### Reading a table of selenium vacancies: defect formation energy and density of states near the Fermi level

The defect formation energy and density of states near the Fermi level of 12 selenium vacancies appear in the table that follows. They come from calculations with rVV10, carried out in the unnamed plane-wave code.

| crystal | crystal structure | defect | defect formation energy (eV) | DOS within 0.4 eV of the Fermi level (states/eV per atom) |
|---|---|---|---|---|
| MnSb2Se4 | C2/m | Se vacancy (site 4 of 4), cell of 27 atoms | 1.69 | 0.22 |
| TaWSe2S2 | P3m1 | Se vacancy (next to 3 Ta), cell of 23 atoms | 2.17 | 0.22 |
| TaMoSe4 | Cm | Se vacancy (site 2 of 4), cell of 35 atoms | 2.69 | 0.48 |
| ZrTaSn2Se8 | P2/m | Se vacancy (next to 2 Sn and 1 Ta), cell of 35 atoms | 0.70 | 0.26 |
| WSnTeSeS2 | P3m1 | Se vacancy, cell of 23 atoms | 0.13 | 0.29 |
| TiPt2SnSe8 | P3m1 | Se vacancy (site 1 of 8), cell of 35 atoms | 1.84 | 0.37 |
| P8TeSe3 | P3m1 | Se vacancy (site 1 of 3), cell of 47 atoms | 0.22 | 0.28 |
| Hf4TiSe10 | P-3m1 | Se vacancy (site 4 of 5), cell of 59 atoms | 2.32 | 0.28 |
| NbW3Se8 | Pmm2 | Se vacancy (site 1 of 4), cell of 23 atoms | 2.63 | 0.22 |
| NbWSe4 | P-6m2 | Se vacancy (next to 3 Nb), cell of 23 atoms | 2.21 | 0.27 |
| PtMo3Se8 | Pmm2 | Se vacancy (site 1 of 4), cell of 23 atoms | 1.27 | 0.30 |
| PdSe2 | Pa-3 | Se vacancy, cell of 23 atoms | 1.12 | 0.62 |

In this table there is no clear relation between the defect formation energy and the density of states near the Fermi level. The defects are neutral, and their energies are for atoms exchanged with the pure elements.